Computed values for crystals of three elements: minimum direct gaps

Below, the minimum direct gaps of 8 crystals of three elements are shown. These values were obtained from r2SCAN calculations in the unnamed plane-wave code. A separate method, PBE, was used earlier to relax the structures. The column of mean atomic mass comes from the formula, not from the calculations.

```
crystal,minimum direct gap (eV),mean atomic mass (u)
Al5InN6 (P31m),3.4,28
NaNbO3 (R-3),4.5,33
SrTiO3 (I4/mcm),2.3,37
YCoO3 (Pnma),1.0,39
TaVO5 (I4mm),0.4,45
Ga4GeS8 (C2/m),1.1,47
PdSeS (Pca2_1),1.3,72
Cs2SnI6 (Fm-3m),0.5,127
```

On the whole, the mean atomic mass is lower in crystals whose minimum direct gap is larger. The trend is not without exceptions. Against this tendency, the mean atomic mass of PdSeS (72 u) is higher than that of YCoO3 (39 u), although PdSeS has a larger minimum direct gap (1.3 eV against 1.0 eV). At the top of the range in minimum direct gap stands NaNbO3, with 4.5 eV. At the bottom stands TaVO5, with 0.4 eV.